Calculations with SCAN in VASP were carried out for 13 crystals of two elements. The table gives the resulting Fermi velocity, maximum atomic spin moment and degree of spin polarisation near the Fermi level. The crystal structures used in these calculations had previously been relaxed with PBEsol. The mean atomic mass requires no calculation of the crystal, as it is fixed by the chemical formula.

```
crystal           mean Fermi velocity (×10⁵ m/s)  max. spin moment of an atom (μB)  mean atomic mass (u)  degree of spin polarisation (%)
CoAg (WC type)                              5.93                               1.9                 83.40                            45.69
CoCu (WC type)                              5.53                               1.8                 61.24                            41.20
MnW (R-3m)                                  4.53                               2.4                119.39                            10.49
CoRu (R-3m)                                 4.47                               1.9                 80.00                             5.98
CdCo (WC type)                              4.28                               1.9                 85.67                            58.50
FePd (R-3m)                                 4.21                               3.1                 81.13                            67.73
FeNi3 (Pmmm)                                4.07                               3.0                 57.98                            61.01
Ni3Pd (Fm-3m)                               3.90                               0.8                 70.62                            69.76
CoIr (P-3m1)                                3.71                               1.9                125.58                             4.97
VSe (wurtzite)                              3.62                               2.7                 64.96                            99.99
FeNi (CsCl type)                            3.39                               3.0                 57.27                            76.38
FeO (rock salt)                             3.37                               3.7                 35.92                            99.92
FeTe (NiAs type)                            3.34                               2.1                 91.72                            32.72
```

At the two ends of the range in degree of spin polarisation near the Fermi level are CoIr, with 4.97 %, and VSe, with 99.99 %. There is a general tendency for the mean atomic mass to be lower in crystals with a higher degree of spin polarisation near the Fermi level. Not every pair follows the trend, however. FePd has a higher degree of spin polarisation near the Fermi level than CoCu, with 67.73 % compared with 41.20 %, but its mean atomic mass of 81.13 u is higher than the 61.24 u of CoCu.